Computed Debye temperature, formation energy, elastic constant C33 and Poisson's ratio of crystals that contain cadmium

The table below lists the Debye temperature, formation energy, elastic constant C33 and Poisson's ratio of 15 crystals that contain cadmium, calculated with r2SCAN in VASP 6.6.1.

| crystal | elastic Debye temperature (K) | formation energy (eV/atom) | C33 (GPa) | Poisson's ratio |
|---|---|---|---|---|
| CdGeAs2 (I-42d) | 267.90 | -0.15 | 81.2 | 0.2846 |
| In2CdSnP4 (I-42m) | 298.27 | -0.27 | 94.3 | 0.2865 |
| In2CdSnAs4 (I-42m) | 240.81 | -0.30 | 78.9 | 0.2924 |
| CdPd (P4/mmm) | 257.59 | -0.44 | 153.7 | 0.3543 |
| Cd2TeS (P4/mmm) | 247.34 | -0.45 | 114.3 | 0.2962 |
| SrCd2Bi2 (P-3m1) | 151.38 | -0.50 | 58.1 | 0.3154 |
| AlCdSbSe (R3m) | 239.97 | -0.54 | 100.8 | 0.3040 |
| K4CdAs2 (R-3m) | 171.84 | -0.55 | 39.9 | 0.2917 |
| Cd2TeSe (P3m1) | 167.58 | -0.64 | 74.7 | 0.3576 |
| SrCd2Sb2 (P-3m1) | 197.86 | -0.65 | 67.8 | 0.2893 |
| Cd2SeS (R-3m) | 281.03 | -0.67 | 120.9 | 0.2960 |
| CaCd2P2 (P-3m1) | 325.59 | -0.71 | 98.4 | 0.2472 |
| SrCd2P2 (P-3m1) | 308.04 | -0.74 | 98.3 | 0.2406 |
| Cd2SeS (P3m1) | 195.25 | -0.77 | 87.9 | 0.3703 |
| Cd2SeS (I-42d) | 197.68 | -0.77 | 68.2 | 0.3697 |

The Poisson's ratio ranges from 0.2406 for SrCd2P2 to 0.3703 for Cd2SeS (P3m1). If you compare the Debye temperature and the Poisson's ratio column, you will see that a higher Debye temperature mostly goes with a lower Poisson's ratio. Not every pair fits. Take CdPd (Debye temperature 257.59 K, Poisson's ratio 0.3543) and K4CdAs2 (Debye temperature 171.84 K, Poisson's ratio 0.2917): CdPd has the higher Debye temperature, yet its Poisson's ratio is higher. Cd2TeS is another exception. Its Debye temperature of 247.34 K is higher than the value of 197.86 K for SrCd2Sb2, yet its Poisson's ratio, 0.2962, is higher than that of SrCd2Sb2 (0.2893). A close Debye temperature does not mean a close Poisson's ratio. For SrCd2Sb2, the Debye temperature is 197.86 K and the Poisson's ratio 0.2893, for Cd2SeS (I-42d) the Debye temperature is 197.68 K and the Poisson's ratio 0.3697.